Results for crystals of three elements: band gaps

This table holds calculated values of band gaps for 14 crystals of three elements. The calculations used r2SCAN0 and were run in VASP 6.6.1. Structures used here come from earlier relaxations with PBEsol. No calculation was needed for the mean atomic mass, which follows from the formula.

| crystal | band gap (eV) | mean atomic mass (u) |
|---|---|---|
| GaIn2As3 (P3m1) | 1.167 | 87.4 |
| Cs2SnI6 (Fm-3m) | 1.592 | 127.3 |
| SrPbO2 (P4/mmm) | 1.610 | 81.7 |
| ScPtSb (half-Heusler) | 1.697 | 120.6 |
| Cr2CdSe4 (spinel) | 2.122 | 76.0 |
| NaLi2Sb (Heusler) | 2.275 | 39.7 |
| ScAgO2 (I4_1/amd) | 2.585 | 46.2 |
| MgCd3O4 (P-43m) | 2.807 | 53.2 |
| Y3TaO7 (Cmme) | 4.470 | 50.9 |
| CaSnO3 (cubic perovskite) | 4.841 | 41.4 |
| ZrTiO4 (P-4m2) | 4.975 | 33.8 |
| SnSiO4 (P2) | 5.651 | 35.1 |
| CsCdF3 (cubic perovskite) | 6.690 | 60.5 |
| AlAsO4 (I-4) | 7.530 | 27.7 |

As the mean atomic mass grows, the band gap tends to fall, though not in every case. An exception appears between CsCdF3 (mean atomic mass 60.5 u, band gap 6.690 eV) and NaLi2Sb (mean atomic mass 39.7 u, band gap 2.275 eV). The mean atomic mass is higher for CsCdF3, but its band gap is larger.